Selected films with (001) faces: calculated electron affinity, ionisation energy and minimum direct gap

The 11 films with (001) faces below are listed with their electron affinity, ionisation energy and minimum direct gap, computed by r2SCAN in the unnamed plane-wave code. Structures: relaxed with PBE prior to these calculations.

| crystal | crystal structure | film | electron affinity (eV) | ionisation energy (eV) | minimum direct gap (eV) |
|---|---|---|---|---|---|
| YTaO4(001) | P2_1 | 16.1 Å | 0.716 | 3.7 | 3.1 |
| SrMgO2(001) | Pnma | 17.1 Å | 2.485 | 5.8 | 3.5 |
| Mg2ZnO3(001) | Immm | 9.1 Å | 2.681 | 4.6 | 1.9 |
| K2Au2GeSe4(001) | Fddd | 11.8 Å | 3.306 | 5.2 | 2.0 |
| CdAs(001) | Pbca | 4.1 Å | 3.457 | 4.7 | 1.5 |
| KSbSe2(001) | P2/c | 18.8 Å | 3.599 | 5.0 | 1.5 |
| Pb3Se2S(001) | Immm | 19.6 Å | 4.098 | 4.7 | 0.6 |
| GeSn(001) | Pmma | 6.3 Å, H-capped | 4.282 | 5.1 | 0.8 |
| MgGeO3(001) | C2/m | 22.9 Å | 4.612 | 6.6 | 2.0 |
| PdTe2(001) | Pa-3 | 6.8 Å | 4.787 | 5.1 | 0.5 |
| GaInO3(001) | C2/m | 17.9 Å | 5.833 | 6.7 | 0.9 |

The minimum direct gap ranges from 0.5 eV for PdTe2(001) to 3.5 eV for SrMgO2(001). A larger electron affinity mostly goes with a smaller minimum direct gap in these crystals. An exception is MgGeO3(001): its electron affinity is larger than that of CdAs(001) (4.612 eV against 3.457 eV), yet its minimum direct gap is larger (2.0 eV against 1.5 eV). The tendency also fails for GaInO3(001) relative to Pb3Se2S(001). With a larger electron affinity (5.833 eV against 4.098 eV), GaInO3(001) has a minimum direct gap of 0.9 eV, which is larger than the 0.6 eV of Pb3Se2S(001).